The table lists the volume per atom, refractive index, band gap and static permittivity of 6 crystals that contain selenium, calculated with PBEsol in the unnamed plane-wave code.

| crystal | structure | volume per atom (Å³) | long-wavelength refractive index | band gap (eV) | static relative permittivity |
|---|---|---|---|---|---|
| CaMg5Se6 | Cm | 27.415 | 2.16 | 2.6 | 7 |
| NaYSe2 | R-3m | 24.917 | 2.49 | 1.7 | 14 |
| Li2HgSiSe4 | I-42m | 23.506 | 2.64 | 1.2 | 12 |
| MgZnSeS | Cc | 22.460 | 2.34 | 2.2 | 8 |
| TaCu3Se2S2 | Cmm2 | 20.930 | 2.65 | 1.6 | 7 |
| NaH3SeO5 | Cc | 11.651 | 1.56 | 3.8 | 6 |

Crystals with a larger band gap tend to have a lower refractive index, though not without exception. Compare TaCu3Se2S2 with Li2HgSiSe4: the band gap is larger for TaCu3Se2S2 (1.6 eV) than for Li2HgSiSe4 (1.2 eV), while the refractive index of TaCu3Se2S2 (2.65) is higher than that of Li2HgSiSe4 (2.64). This is an exception to the tendency.